For 10 aluminium vacancies I calculated the defect formation energy and outward shift of the neighbours with r2SCAN, using VASP 6.6.1. The results are in the table.

```
crystal    crystal structure                                      defect  defect formation energy (eV)  mean outward shift of neighbours (Å)
Al10WMo                 P312  Al vacancy (site 3 of 5), cell of 35 atoms                           2.1                                -0.021
Al4W                      Cm  Al vacancy (site 1 of 7), cell of 29 atoms                           3.0                                -0.037
AlInB2P4                 R3m                Al vacancy, cell of 31 atoms                           3.2                                -0.220
Al4In2P5N                 Cm  Al vacancy (site 3 of 4), cell of 23 atoms                           3.4                                -0.633
ScAl2P3                P-6m2                Al vacancy, cell of 23 atoms                           3.5                                -0.010
AlP              zinc blende                Al vacancy, cell of 53 atoms                           4.0                                 0.017
AlIn2As3               I-4m2                Al vacancy, cell of 29 atoms                           4.4                                -0.150
Sc3AlN4                 C2/m                Al vacancy, cell of 31 atoms                           8.2                                 0.180
Al2GaN3                   Cm  Al vacancy (site 4 of 4), cell of 35 atoms                           9.5                                 0.213
AlGaO3                   R32                Al vacancy, cell of 39 atoms                          13.0                                 0.176
```

As a rule in this table, a higher defect formation energy goes together with a larger outward shift of the neighbours. I note the Al vacancy in Al4In2P5N against the Al vacancy in Al10WMo as an exception: the defect formation energy is 3.4 eV vs. 2.1 eV, so the defect formation energy of the Al vacancy in Al4In2P5N is higher, while its outward shift of the neighbours, -0.633 Å, is smaller than the -0.021 Å I get for the Al vacancy in Al10WMo. I see the same break in the pattern for the Al vacancy in AlIn2As3 compared with the Al vacancy in ScAl2P3. The Al vacancy in AlIn2As3 has a higher defect formation energy, 4.4 eV to 3.5 eV, while its outward shift of the neighbours (-0.150 Å) is smaller than that of the Al vacancy in ScAl2P3 (-0.010 Å). The Al vacancy in Al2GaN3 has the largest outward shift of the neighbours in the table, 0.213 Å, and the Al vacancy in Al4In2P5N has the smallest outward shift of the neighbours, -0.633 Å. I split the table: the 3 crystals that contain indium average -0.334 Å in outward shift of the neighbours, the remaining ones 0.074 Å. I treat the defects as neutral and take the energies for exchange of atoms with the pure elements.